**Numerical results for point defects in crystals that contain iron: change in volume per atom and distance to the site's neighbours**

The following table holds the change in volume per atom and distance to the site's neighbours of 13 point defects in crystals that contain iron. The values come from calculations in VASP 6.6.1 with PBE.

| crystal | crystal structure | defect | change in volume (%) | mean distance to neighbours (Å) |
|---|---|---|---|---|
| Fe3Pt | Cu3Au type | 8.33% Co | -0.13 | 2.619 |
| VAlFe2 | Immm | 6.25% Zn, +2% biaxial strain in the (110) plane | 0.66 | 2.545 |
| FeCoNiPt | Pmmm | 25% Au, −1% biaxial strain in the (001) plane | 0.87 | 2.621 |
| BaAl9Fe2 | P6/mmm | Cr-doped, cell of 24 atoms | 1.80 | 2.526 |
| Al2FeF9 | P-3m1 | 16.7% Sn | 5.15 | 1.977 |
| Ba2NbFeO6 | P4/mmm | 16.7% F | 3.59 | 2.202 |
| SrFeO2 | P4/mmm | 12.5% P | 10.01 | 2.154 |
| FeCo2Si | Heusler | Ga-doped, cell of 32 atoms | 0.76 | 2.486 |
| FeAuPd6 | P4/mmm | Zn-doped, cell of 32 atoms | -0.77 | 2.788 |
| FeB4 | Pnnm | 6.25% P | 5.23 | 1.891 |
| TiFe2 | P6_3/mmc | 4.17% Mo | 1.08 | 2.452 |
| FeNiPt | P3m1 | 25% Co, −1% biaxial strain in the (0001) plane | -0.36 | 2.609 |
| Fe | bcc | 12.5% Ni | 2.34 | 2.471 |

The distance to the site's neighbours ranges from 1.891 Å for FeB4 with 6.25% P to 2.788 Å for Zn-doped FeAuPd6. In most cases, a larger distance to the site's neighbours goes with a smaller change in volume per atom. Compared with VAlFe2 with 6.25% Zn, FeCoNiPt with 25% Au has a larger distance to the site's neighbours (2.621 Å against 2.545 Å) but a change in volume per atom that is larger (0.87 % against 0.66 %). This pair runs against the tendency.